Films that contain sulfur, calculated ionisation energy, band gap, electron affinity and surface energy

Entries: 15 films that contain sulfur. For each, ionisation energy, band gap, electron affinity and surface energy as calculated with r2SCAN (GPAW 26.7.0).

| crystal | crystal structure | film | ionisation energy (eV) | band gap (eV) | electron affinity (eV) | surface energy (J/m²) |
|---|---|---|---|---|---|---|
| Zn3SO2(110) | Cmc2_1 | 10.2 Å | 6.6 | 2.20 | 4.410 | 0.7 |
| Na3SbS4(001) | I-43m | 10.7 Å | 6.5 | 2.56 | 3.959 | 0.3 |
| Zn3Se2S(100) | Cmc2_1 | 5.9 Å | 6.4 | 2.98 | 3.373 | 0.4 |
| AgGaS2(110) | I-42d | 8.0 Å | 6.2 | 2.14 | 4.067 | 0.5 |
| CdS(10-10) | wurtzite | 7.1 Å | 6.2 | 1.98 | 4.200 | 0.4 |
| MgBeHgS3(11-20) | P3m1 | 3.9 Å | 6.2 | 2.89 | 3.288 | 0.2 |
| CsCSN(100) | Pnma | 4.0 Å | 6.1 | 4.95 | 1.118 | 0.1 |
| Cd3TeSeS(100) | Imm2 | 6.5 Å | 5.6 | 1.60 | 3.977 | 0.4 |
| CuInS2(110) | I-42d | 3.9 Å | 5.6 | 1.74 | 3.828 | 0.4 |
| BaTeS2(100) | P-42_1m | 10.8 Å | 5.3 | 1.30 | 4.020 | 0.4 |
| NaHS(110) | P2_1/m | 8.7 Å | 5.2 | 3.86 | 1.381 | 0.2 |
| Pb4TeSeS2(100) | C2/m | 21.1 Å | 5.2 | 0.89 | 4.340 | 0.4 |
| SrS(001) | rock salt | 14.9 Å | 4.8 | 2.96 | 1.796 | 0.5 |
| RbYS2(11-20) | R-3m | 8.2 Å | 4.7 | 2.87 | 1.827 | 0.7 |
| Cs2S3(100) | Cmc2_1 | 15.1 Å | 4.3 | 1.74 | 2.537 | 0.2 |

- Range of electron affinity: from 1.118 eV for CsCSN(100) to 4.410 eV for Zn3SO2(110).
- In most rows a larger electron affinity goes with a smaller band gap.
- Zn3SO2(110) and Cd3TeSeS(100) go against the trend. Electron affinity: 4.410 eV and 3.977 eV. Band gap: 2.20 eV and 1.60 eV, so the band gap of Zn3SO2(110) is larger.
- Mean electron affinity: 4.112 eV for the 3 crystals that contain tellurium, 2.982 eV for the others.